# Maximum zone-centre phonon frequency without LO shift, transverse speed of sound and density of crystals of three elements

The following table collects calculated maximum zone-centre phonon frequency without LO shift, transverse speed of sound and density for 14 crystals of three elements. We obtain them with PET-OMat-S in UPET.

| crystal | max. phonon at Γ, no LO shift (cm⁻¹) | transverse speed of sound (km/s) | density (g/cm³) |
|---|---|---|---|
| Hf4CN3 (I4/mmm) | 597.16 | 3.419 | 13.40 |
| Co2AgIr (P3m1) | 281.57 | 2.357 | 12.70 |
| MgAlPt2 (P2_1) | 340.81 | 2.000 | 11.80 |
| NiIrSi2 (Pmm2) | 378.83 | 2.927 | 9.97 |
| HfNbO4 (P2_1) | 717.60 | 3.286 | 8.06 |
| Ta2Al5Rh (P4/mmm) | 336.48 | 2.852 | 7.80 |
| MnFeGe4 (I422) | 301.04 | 3.038 | 7.57 |
| GaFe2P (P2_1) | 429.46 | 3.370 | 7.49 |
| VMoC (P3m1) | 651.91 | 3.934 | 7.47 |
| Ti2CuRh (P4mm) | 288.55 | 2.768 | 7.40 |
| Zr5Al2C3 (R-3m) | 590.12 | 4.112 | 5.47 |
| NbVO5 (Cc) | 914.55 | 3.484 | 4.49 |
| Si4SnC5 (Cm) | 844.33 | 6.029 | 4.21 |
| Al5InP6 (Cm) | 437.11 | 3.961 | 2.78 |

As a rule, the maximum zone-centre phonon frequency without LO shift is higher where the transverse speed of sound is higher. The tendency does not hold for Al5InP6 and HfNbO4. Although Al5InP6 has a higher transverse speed of sound (3.961 km/s against 3.286 km/s), its maximum zone-centre phonon frequency without LO shift is lower than that of HfNbO4 (437.11 cm⁻¹ against 717.60 cm⁻¹). Compare Zr5Al2C3 with NbVO5 as well. Here the higher transverse speed of sound belongs to Zr5Al2C3 (4.112 km/s, while NbVO5 has 3.484 km/s), and still Zr5Al2C3 shows a lower maximum zone-centre phonon frequency without LO shift, namely 590.12 cm⁻¹ against 914.55 cm⁻¹. Of all entries, NbVO5 has the highest maximum zone-centre phonon frequency without LO shift, at 914.55 cm⁻¹, and Co2AgIr the lowest maximum zone-centre phonon frequency without LO shift, at 281.57 cm⁻¹.